**Crystals of space group Pmm2 and their computed densities of states near the Fermi level**

Calculations with LDA in SIESTA 5.4.2 supply the densities of states near the Fermi level of 8 crystals of space group Pmm2, and the table collects the results. Before these calculations, the crystal structures had been relaxed with a different method, namely PBE+D3(BJ). The mean atomic mass requires no calculation of the crystal at all, since it follows from the formula.

```
crystal   mean atomic mass (u)  DOS within 0.2 eV of the Fermi level (states/eV per atom)
Cu2TeSe                  83.42                                                      0.439
B4SbN3                   25.88                                                      0.279
AlB3PN3                  16.55                                                      0.217
B3SbN4                   26.28                                                      0.213
Al4As2PN                 37.84                                                      0.208
Ga4As2PN                 59.21                                                      0.201
SnC3                     38.69                                                      0.134
InB3N4                   25.41                                                      0.121
```

No clear trend emerges when the mean atomic mass is set against the density of states near the Fermi level for the crystals listed here. The density of states near the Fermi level ranges from 0.121 states/eV per atom for InB3N4 up to 0.439 states/eV per atom for Cu2TeSe, so these two crystals mark the lowest and the highest density of states near the Fermi level in the table.